For 14 point defects in crystals that contain magnesium I computed the change in volume per atom and distance to the site's neighbours with rigid-ion Morse. The calculations were carried out in LAMMPS 22 Jul 2025, and the table summarizes the results.

```
crystal	crystal structure	defect	change in volume (%)	mean distance to neighbours (Å)
Mg3ZnSn2O8	R-3m	Ge-doped, cell of 28 atoms	-2.409	1.7339
Mg2ZrO4	Imma	Ti-doped, cell of 28 atoms	-2.144	1.9667
MgSnO3	R-3	Si-doped, cell of 40 atoms	-2.118	1.8837
Mg3ZnGe2O8	R-3m	Si-doped, cell of 28 atoms	-1.581	1.6345
Mg2SiSnO6	R3	Ti-doped, cell of 40 atoms	-0.926	1.9529
CaMgSi2O6	C2/c	Zn-doped, cell of 40 atoms	-0.368	2.1238
MgGeO3	R-3	Zn-doped, cell of 40 atoms	-0.239	2.1420
Mg4GeSnO8	P3m1	Zn-doped, cell of 28 atoms	-0.182	2.2499
MgZn2O3	Cm	Ni-doped, cell of 36 atoms	0.080	1.9744
MgZnO2	Cm	12.5% Ni	0.112	1.9738
Mg3Zn5O8	Amm2	20% Ni	0.241	1.9758
MgZn3O4	P3m1	Mn-doped, cell of 32 atoms	1.056	2.0513
Mg2Zn3O5	R3m	11.1% Mn	1.182	2.0652
MgO	rock salt	Ca-doped, cell of 54 atoms	1.790	2.2398
```

As a rule, though not without exception, a crystal with a larger distance to the site's neighbours also has a larger change in volume per atom here. This does not hold for Zn-doped CaMgSi2O6 and MgZnO2 with 12.5% Ni. Although Zn-doped CaMgSi2O6 has the larger distance to the site's neighbours (2.1238 Å against 1.9738 Å), its change in volume per atom (-0.368 %) is smaller than that of MgZnO2 with 12.5% Ni (0.112 %). A further exception is found for Zn-doped MgGeO3 and Mg3Zn5O8 with 20% Ni: Zn-doped MgGeO3 has the larger distance to the site's neighbours (2.1420 Å against 1.9758 Å), yet its change in volume per atom of -0.239 % is smaller than the 0.241 % of Mg3Zn5O8 with 20% Ni.